**Computed density and volume per atom of some crystals of space group I4/mmm**

Here we compare 9 crystals of space group I4/mmm by their density and volume per atom. The values are not measured but calculated, with r2SCAN in the unnamed code. The mean atomic mass is not a result of the calculations. It follows directly from the chemical formula.

| crystal | density (g/cm³) | mean atomic mass (u) | volume per atom (Å³) |
|---|---|---|---|
| FePt2 | 17.181 | 148.7 | 14.37 |
| NbPd7 | 11.498 | 104.7 | 15.13 |
| TaNi2 | 12.800 | 99.4 | 12.90 |
| VCd3 | 8.117 | 97.0 | 19.85 |
| Zr3Ag | 7.441 | 95.4 | 21.29 |
| W2Si3 | 10.982 | 90.4 | 13.67 |
| HfSi2 | 8.161 | 78.2 | 15.91 |
| V7Mn | 6.676 | 51.4 | 12.79 |
| CaCu2P2 | 4.898 | 45.8 | 15.54 |

The density ranges from 4.898 g/cm³ for CaCu2P2 to 17.181 g/cm³ for FePt2. By and large, density and mean atomic mass rise together in this table, with a higher density usually meaning a higher mean atomic mass. The tendency has exceptions. One is W2Si3, which has a higher density than VCd3 (10.982 g/cm³ against 8.117 g/cm³) but a mean atomic mass of 90.4 u, lower than the 97.0 u of VCd3. The heavier atoms of VCd3 would by themselves make it denser than W2Si3. They occupy more space, however, at 19.85 Å³ per atom against 13.67 Å³, and this is what makes VCd3 the less dense crystal, because density is the mean atomic mass divided by the volume per atom. The comparison of HfSi2 with Zr3Ag provides a further case. For HfSi2 the density is 8.161 g/cm³, which is higher than the 7.441 g/cm³ found for Zr3Ag, and yet the mean atomic mass of HfSi2, at 78.2 u, is lower than that of Zr3Ag, at 95.4 u. Zr3Ag is the less dense of the two even though its atoms are heavier. This is because they take up more room, 21.29 Å³ per atom against 15.91 Å³ for HfSi2, and density is the mean atomic mass divided by the volume per atom.